**Table of defect formation energy and outward shift of the neighbours for point defects in crystals that contain germanium**

UPET calculations at the PET-MAD-S 1.6 level gave the defect formation energy and outward shift of the neighbours of the 18 point defects in crystals that contain germanium listed here.

\begin{tabular}{lrrrr}
\hline
crystal & crystal structure & defect & defect formation energy (eV) & mean outward shift of neighbours (Å) \\
\hline
SnGeSiC & R3m & Ge-on-Si antisite, −2\% biaxial strain in the (0001) plane, cell of 28 atoms & 0.4 & 0.045 \\
SiGe2Pb & P3m1 & Ge vacancy (next to 4 Ge), cell of 31 atoms & 2.4 & -0.301 \\
MgGeN2 & R-3m & Mg vacancy, cell of 27 atoms & 4.9 & 0.079 \\
Si4Ge5Sn & Cm & Sn-on-Ge antisite (site 4 of 5), cell of 30 atoms & 0.5 & 0.132 \\
SiGe & zinc blende & Si-on-Ge antisite, cell of 32 atoms & 0.0 & -0.042 \\
Ge7Sn & P3m1 & Ge vacancy (site 5 of 7), cell of 31 atoms & 2.6 & -0.293 \\
TaGe2 & P6\_222 & Ge-on-Ta antisite, cell of 27 atoms & 3.7 & 0.050 \\
SiGe9 & R3m & Si-on-Ge antisite (site 5 of 9), cell of 30 atoms & 0.0 & -0.046 \\
WMoSi2Ge2 & Cm & Si vacancy (next to 5 Ge, 3 Mo and 2 W), cell of 35 atoms & 1.3 & -0.026 \\
Si3GeSn2C4 & Cm & Ge-on-Si antisite (next to 2 C), cell of 30 atoms & 0.8 & 0.070 \\
LaIrGe3 & I4mm & La vacancy, cell of 24 atoms & 4.2 & -0.036 \\
Li2CdGe & Heusler & Cd vacancy, cell of 31 atoms & 0.2 & -0.180 \\
Si3Ge & P3m1 & Ge-on-Si antisite (next to 1 Ge and 3 Si), −1.5\% biaxial strain in the (0001) plane, cell of 36 atoms & -0.1 & 0.036 \\
Pd5PtSi2Ge & Pm & Ge-on-Pd antisite (site 5 of 5), cell of 27 atoms & 1.8 & 0.018 \\
WSiGe & I4mm & W vacancy, −1\% biaxial strain in the (001) plane, cell of 26 atoms & 2.5 & -0.011 \\
Si4GeC & Imm2 & Si vacancy (site 1 of 4), cell of 29 atoms & 1.5 & -0.373 \\
Si5Ge2C3 & P3m1 & Si-on-C antisite (site 2 of 3), cell of 30 atoms & 1.3 & 0.283 \\
TiSiGe & Fdd2 & Ge vacancy, cell of 35 atoms & 1.6 & -0.043 \\
\hline
\end{tabular}

Across these entries, outward shift of the neighbours and defect formation energy vary without a clear connection. The largest outward shift of the neighbours belongs to the Si-on-C antisite in Si5Ge2C3, the smallest to the Si vacancy in Si4GeC.

All defects are neutral. Their energies refer to exchange of atoms with the pure elements.